## Calculated band gaps for crystals of space group P4/mmm that contain tin

Collected here are 6 crystals of space group P4/mmm that contain tin together with their band gaps, as calculated in PySCF with LDA. The crystal structures had been relaxed beforehand with a different method, PBEsol. The mean atomic mass listed here follows from the formula and is not an outcome of the calculations.

| crystal | band gap (eV) | mean atomic mass (u) |
|---|---|---|
| Ba2TiSnO6 | 1.73 | 54 |
| Ba2ZrSnO6 | 3.05 | 58 |
| AuSn3 | 0.00 | 138 |
| SnPbSe2 | 0.00 | 121 |
| Sn4Se3S | 0.00 | 93 |
| Sr2ZrSnO6 | 3.43 | 48 |

Crystals with a higher mean atomic mass tend to have a smaller band gap. One exception is Ba2ZrSnO6, which has a higher mean atomic mass than Ba2TiSnO6 (58 u against 54 u) but a larger band gap (3.05 eV against 1.73 eV). A mean band gap of 2.74 eV belongs to the 3 crystals that contain oxygen, and one of 0.00 eV to all the others. As is usual for LDA, the calculated band gaps are likely to be somewhat smaller than the measured values.